The table below lists the volumes per atom of 8 crystals that contain nitrogen, which I calculated with PBE in VASP. The mean atomic mass follows from the formula alone and is not a result of the calculations. The calculations used PBE, which usually gives slightly larger volumes than measurement and hence slightly lower densities.

```
crystal  structure  volume per atom (Å³)  mean atomic mass (u)
AlN             Cm                  10.7                    20
Al2GaN3     P6_3mc                  11.0                    28
Al2GaN3       R-3m                  11.5                    28
MgTiN        P-6m2                  13.6                    29
Ge2N        P6/mmm                  15.1                    53
Zr2ZnN2      P-3m1                  16.6                    55
CaSn3N2     P6/mmm                  19.7                    71
Rb3N     ReO3 type                  52.1                    68
```

In general, the mean atomic mass is higher where the volume per atom is larger, though not in every case. The tendency does not hold for Rb3N and CaSn3N2. The volume per atom of Rb3N is larger (52.1 Å³, against 19.7 Å³ for CaSn3N2). Its mean atomic mass is lower (68 u, against 71 u). Separating the 3 crystals that contain aluminium from the rest gives mean volumes per atom of 11.1 Å³ and 23.4 Å³, respectively. The smallest volume per atom in this set is that of AlN (10.7 Å³), and the largest is that of Rb3N (52.1 Å³).